Maximum atomic spin moments of crystals that contain lead

We run PW91 calculations in VASP 6.6.1 on 6 crystals that contain lead and collect their maximum atomic spin moments in the table below. We take the crystal structures as relaxed beforehand with PBE, and compute everything here on top of them. The formula alone fixes the mean atomic mass, so that column needs no calculation.

```
crystal    structure  mean atomic mass (u)  max. spin moment of an atom (μB)
VPbSe3      P6_3/mmc                 99.01                             0.529
TiSnPb3C3       P3m1                103.03                             0.476
HfRuPb2O6       C2/m                 79.00                             1.366
BaV2PbSe6      P-6m2                 92.02                             0.928
RuPbO3          Imma                 71.25                             0.954
VPbS3       P6_3/mmc                 70.86                             0.465
```

- Of all these crystals, VPbS3 shows the smallest maximum atomic spin moment at 0.465 μB, while HfRuPb2O6 reaches 1.366 μB, the largest maximum atomic spin moment here.
- We find no clear link between mean atomic mass and maximum atomic spin moment across this table.
- With 71.25 u for RuPbO3 and 70.86 u for VPbS3, the mean atomic mass barely differs, yet we get 0.954 μB and 0.465 μB for the maximum atomic spin moment.

Whether all of these crystals can be made is something these calculations do not show. A few exist only on paper.